**Calculated mean nearest-neighbour distance, formation energy and density of crystals that contain vanadium**

This table gives calculated mean nearest-neighbour distance, formation energy and density for 18 crystals that contain vanadium. The method is PET-OMat-S, and the program is UPET. Calculations of this kind do not show whether all of these crystals can be made. Some of them exist only on paper.

| crystal | structure | mean nearest-neighbour distance (Å) | formation energy (eV/atom) | density (g/cm³) |
|---|---|---|---|---|
| HfTiVN3 | P-3m1 | 2.144 | -1.510 | 8.8 |
| HfV4N5 | I4/m | 1.992 | -1.212 | 7.9 |
| Rb2LiVS4 | Fddd | 2.521 | -1.202 | 2.5 |
| Nb2VN3 | P-3m1 | 2.153 | -0.936 | 7.5 |
| Na3VAs2Cl2 | Fmm2 | 2.469 | -0.773 | 2.4 |
| HfVAsP | Imm2 | 2.524 | -0.724 | 8.3 |
| TiVCo2Si2 | P2_1/m | 2.361 | -0.708 | 6.0 |
| V5SnN6 | C2/m | 2.046 | -0.582 | 6.6 |
| ScVC2 | R-3m | 2.154 | -0.482 | 4.7 |
| ZrTi2VSi4 | Cmmm | 2.589 | -0.470 | 4.8 |
| VMo2Si2N5 | R3m | 1.986 | -0.449 | 6.8 |
| ScVAlAs | Pm | 2.584 | -0.378 | 4.8 |
| V2Si3Ge | C2 | 2.493 | -0.376 | 5.4 |
| VAgSe2 | R-3m | 2.658 | -0.347 | 6.6 |
| HfVSi2 | Pmmm | 2.626 | -0.311 | 7.7 |
| VMnC | I-4m2 | 1.930 | -0.209 | 6.2 |
| VAlC2 | P6_3mc | 1.915 | 0.118 | 3.6 |
| TiV3W8 | P-4m2 | 2.763 | 0.341 | 13.6 |

- TiV3W8 has the highest formation energy in the table, 0.341 eV/atom, and HfTiVN3 has the lowest, at -1.510 eV/atom.
- Sorting by mean nearest-neighbour distance leaves the formation energy without a recognisable pattern.
- The 5 crystals that contain nitrogen have a mean formation energy of -0.938 eV/atom, the others one of -0.425 eV/atom.